### Results table: elastic constant C33, density, transverse speed of sound and longitudinal speed of sound of crystals that contain silver

The table below lists the elastic constant C33, density, transverse speed of sound and longitudinal speed of sound of 14 crystals that contain silver, calculated with PET-OMat-S in UPET.

```
crystal,structure,C33 (GPa),density (g/cm³),transverse speed of sound (km/s),longitudinal speed of sound (km/s)
Co3Ag,P-6m2,244.15,9.306,2.44,4.92
Ag2RhIr,P3m1,237.55,13.392,2.11,4.21
Co2CuAg,P-6m2,233.04,9.235,2.38,4.80
Cu2AgPt,R-3m,224.78,12.416,2.01,4.17
NiCu2Ag,R-3m,220.46,9.295,2.25,4.63
NiAgRh2,I4/mmm,219.53,10.877,2.37,4.83
TiCuAg2,P3m1,169.00,8.383,1.69,3.96
Ni4CuAgSn2,P4/mmm,144.94,9.531,1.75,4.34
InAg9Sn2,P-6m2,127.35,9.238,1.15,3.08
TiGa2Ag,I-4m2,117.31,7.311,1.65,4.03
LaNiAg,P-62m,106.71,8.030,1.70,3.56
Mg2CoAg,P4/mmm,83.48,5.559,2.48,4.66
AlAgTe2,P-3m1,74.66,6.362,1.01,3.13
Ag2Bi2SeS3,R-3m,66.91,7.199,1.42,3.25
```

As a general tendency, a higher elastic constant C33 goes with a higher density in this table. Compare Co2CuAg with Ni4CuAgSn2. The elastic constant C33 of Co2CuAg is higher (233.04 GPa against 144.94 GPa), yet its density (9.235 g/cm³) is lower than that of Ni4CuAgSn2 (9.531 g/cm³). Density ranges from 5.559 g/cm³ for Mg2CoAg up to 13.392 g/cm³ for Ag2RhIr.